## Calculated minimum direct gap and effective hole mass of crystals of three elements

Table 1 gives calculated values of minimum direct gap and effective hole mass for 8 crystals of three elements. The calculations used LDA and were run in CP2K 2026.2.

| crystal | minimum direct gap (eV) | hole mass (mₑ) |
|---|---|---|
| PbZrO3 (P4mm) | 2.441 | 0.53 |
| NaBrF (I4/mmm) | 0.778 | 1.04 |
| GaInN2 (I-42d) | 0.518 | 0.20 |
| Sn4Se3S5 (R3m) | 0.466 | 0.88 |
| YGaN2 (Pmc2_1) | 1.332 | 0.97 |
| KTlBr2 (P-3m1) | 2.946 | 0.84 |
| Mg4Cd3O7 (Imm2) | 1.106 | 1.32 |
| Ga4InN5 (Imm2) | 1.079 | 0.34 |

The table shows no clear relation between the minimum direct gap and the effective hole mass. Across the table, the minimum direct gap is largest for KTlBr2 and smallest for Sn4Se3S5. The two values are 2.946 eV and 0.466 eV.